Calculations with r2SCAN, run in GPAW, provide the mean nearest-neighbour distance, density of states near the Fermi level and density of the 11 crystals that contain molybdenum listed below. The column for mean atomic mass follows from the formula of each crystal and does not depend on the calculations.

| crystal | structure | mean nearest-neighbour distance (Å) | DOS within 0.2 eV of the Fermi level (states/eV per atom) | density (g/cm³) | mean atomic mass (u) |
|---|---|---|---|---|---|
| Cr2Mo2C3 | C2/m | 1.99 | 0.6 | 7.5 | 47.42 |
| Mo2N | R-3m | 2.15 | 0.5 | 9.5 | 68.64 |
| TiTaMoC3 | P3m1 | 2.19 | 0.4 | 9.5 | 60.13 |
| WMo3C4 | Pmm2 | 2.19 | 0.2 | 10.4 | 64.97 |
| MoP | WC type | 2.46 | 0.4 | 7.3 | 63.46 |
| MoSi2 | fluorite | 2.53 | 0.8 | 5.1 | 50.71 |
| IrMo3 | Pm-3n | 2.56 | 1.1 | 13.0 | 120.02 |
| TiMoGe2 | P-6m2 | 2.63 | 0.6 | 7.6 | 72.27 |
| RuMo | P-3m1 | 2.68 | 1.0 | 11.1 | 98.51 |
| WMo | Cmmm | 2.74 | 0.5 | 14.7 | 139.90 |
| TaWMo2 | P2/m | 2.75 | 0.4 | 14.2 | 139.17 |

As a rule, those crystals whose mean atomic mass is higher also have a mean nearest-neighbour distance that is larger. Not every pair follows the trend. Mo2N, whose mean atomic mass is higher than that of MoSi2 (68.64 u versus 50.71 u), has a mean nearest-neighbour distance of 2.15 Å, which is smaller than the 2.53 Å found for MoSi2. The mean nearest-neighbour distance ranges from 1.99 Å for Cr2Mo2C3 to 2.75 Å for TaWMo2.